Calculated elastic constant C33, mean nearest-neighbour distance and bulk modulus for crystals that contain scandium

This table records the calculated elastic constant C33, mean nearest-neighbour distance and bulk modulus for 7 crystals that contain scandium. All calculations were done with MACE-MPA-0+D3(BJ) in MACE.

```
crystal     structure  C33 (GPa)  mean nearest-neighbour distance (Å)  bulk modulus (GPa)
YSc3B4O12         R32        186                                 1.53                 147
LiScO2       P4_12_12        117                                 1.95                  71
ScZnAlO4          R3m        271                                 1.97                 156
LaScAlBiO6         R3        207                                 2.04                 145
Sc2GaInO6       P-3m1        246                                 2.07                 155
YScN2           P-4m2        141                                 2.16                 125
ScBiTe2S          R3m         53                                 2.84                  36
```

The highest bulk modulus in the table was found for ScZnAlO4 (156 GPa), the lowest bulk modulus for ScBiTe2S (36 GPa). Across the table, the elastic constant C33 was generally higher for crystals whose bulk modulus was higher. Against this tendency, YSc3B4O12 had a higher bulk modulus than LaScAlBiO6 (147 GPa against 145 GPa) but an elastic constant C33 that was lower (186 GPa against 207 GPa). It should be kept in mind that calculations of this kind do not establish that every crystal here can be made. Some are known only on paper.